**Films with (11-20) faces that contain nitrogen and their band gap, electron affinity and ionisation energy**

We look at the band gap, electron affinity and ionisation energy of 13 films with (11-20) faces that contain nitrogen. The numbers are calculated, not measured. The method is SCAN, and the program is VASP 6.6.1. The crystal structures were relaxed beforehand with PBE.

\begin{tabular}{lrrrrr}
\hline
crystal & crystal structure & film & band gap (eV) & electron affinity (eV) & ionisation energy (eV) \\
\hline
GaInN2(11-20) & – & 7 Å, Ga at the surface & 1.0 & 4.91 & 5.9 \\
InN(11-20) & – & 7 Å, In at the surface & 0.7 & 4.90 & 5.6 \\
In2PN(11-20) & P3m1 & 9.7 Å & 0.4 & 4.83 & 5.3 \\
CdSiN2(11-20) & R3m & 9.5 Å & 0.5 & 4.66 & 5.2 \\
ZnCdBrN(11-20) & R3m & 3.5 Å & 0.5 & 4.10 & 4.6 \\
Al2PN(11-20) & P3m1 & 5.2 Å & 1.8 & 3.81 & 5.6 \\
AlGaPN(11-20) & P3m1 & 7.0 Å & 1.8 & 3.66 & 5.5 \\
AlN(11-20) & wurtzite & 4.7 Å & 2.4 & 3.15 & 5.6 \\
MgAl2N2(11-20) & R-3m & 9.1 Å & 1.0 & 3.15 & 4.1 \\
BN(11-20) & wurtzite & 7.7 Å & 4.5 & 2.42 & 6.9 \\
ScGaN2(11-20) & P3m1 & 6.8 Å & 2.2 & 2.39 & 4.6 \\
Sc3AlN4(11-20) & R-3m & 6.3 Å & 1.5 & 2.34 & 3.9 \\
ScAlN2(11-20) & P3m1 & 10.0 Å & 2.6 & 1.86 & 4.4 \\
\hline
\end{tabular}

A larger band gap usually means a smaller electron affinity in this table. The link is a tendency, not an exact one. An exception appears with AlN(11-20) and Sc3AlN4(11-20). Of the two, AlN(11-20) has the larger band gap: 2.4 eV versus 1.5 eV. Its electron affinity, however, is larger: 3.15 eV versus 2.34 eV. GaInN2(11-20) and CdSiN2(11-20) give another counterexample. Here GaInN2(11-20) has a larger band gap than CdSiN2(11-20), at 1.0 eV versus 0.5 eV. But the electron affinity of GaInN2(11-20) is larger, at 4.91 eV versus 4.66 eV. The mean band gap is 0.7 eV for the 3 crystals that contain indium. It is 1.9 eV for the others.